Each of the 12 oxygen-doped crystals in the table was calculated with MACE-MPA-0 in MACE, and the rows give the resulting change in volume per atom, distance to the site's neighbours and substitution energy.

| crystal | crystal structure | defect | change in volume (%) | mean distance to neighbours (Å) | substitution energy (eV) |
|---|---|---|---|---|---|
| Si5GeN8 | Cc | O-doped, cell of 28 atoms | 0.44 | 1.84 | -1.64 |
| Ti2N | P4_2/mnm | O-doped, cell of 24 atoms | 0.46 | 2.10 | -1.59 |
| YSc2N3 | Immm | O-doped, cell of 30 atoms | -0.63 | 2.38 | -3.51 |
| Ta2C | CdI2 type | O-doped, cell of 27 atoms | 0.37 | 2.24 | -0.89 |
| Sc5InN6 | Cmmm | O-doped, cell of 24 atoms | -0.37 | 2.31 | -3.21 |
| Si3Ge3N8 | R-3m | O-doped, cell of 28 atoms | 1.05 | 2.02 | -1.71 |
| BaSrBrN | R3m | O-doped, cell of 28 atoms | -0.73 | 2.75 | -3.55 |
| Zr2Hf2CN3 | R-3m | O-doped, cell of 32 atoms | 0.15 | 2.37 | -1.53 |
| Al2GaN3 | C222 | O-doped, cell of 24 atoms | 1.55 | 2.04 | -2.08 |
| Ti2C | R-3m | O-doped, cell of 36 atoms | -0.20 | 2.12 | -3.07 |
| BC2N | P222_1 | O-doped, −0.8% biaxial strain in the (010) plane, cell of 32 atoms | 0.57 | 1.69 | 0.26 |
| YIn3N4 | Pm-3m | O-doped, cell of 32 atoms | 0.67 | 2.44 | -3.61 |

In the distance to the site's neighbours column, the top value is found for O-doped BaSrBrN and the bottom value for O-doped BC2N, 2.75 Å and 1.69 Å respectively. As a rule, where the distance to the site's neighbours is larger, the substitution energy is lower. O-doped Ta2C and O-doped Si3Ge3N8 go against this tendency: O-doped Ta2C has the larger distance to the site's neighbours (2.24 Å against 2.02 Å), yet its substitution energy is higher, -0.89 eV against -1.71 eV. Another case of this kind involves O-doped Zr2Hf2CN3 and O-doped Al2GaN3. Although O-doped Zr2Hf2CN3 has the larger distance to the site's neighbours of the two, 2.37 Å compared with 2.04 Å, its substitution energy of -1.53 eV is higher than the value of -2.08 eV found for O-doped Al2GaN3. With a distance to the site's neighbours of 2.38 Å for O-doped YSc2N3 and 2.37 Å for O-doped Zr2Hf2CN3, the two crystals are almost alike in this respect, yet their substitution energy differs markedly, -3.51 eV compared with -1.53 eV. All defects considered here are neutral. Their energies refer to atoms exchanged with the pure elements.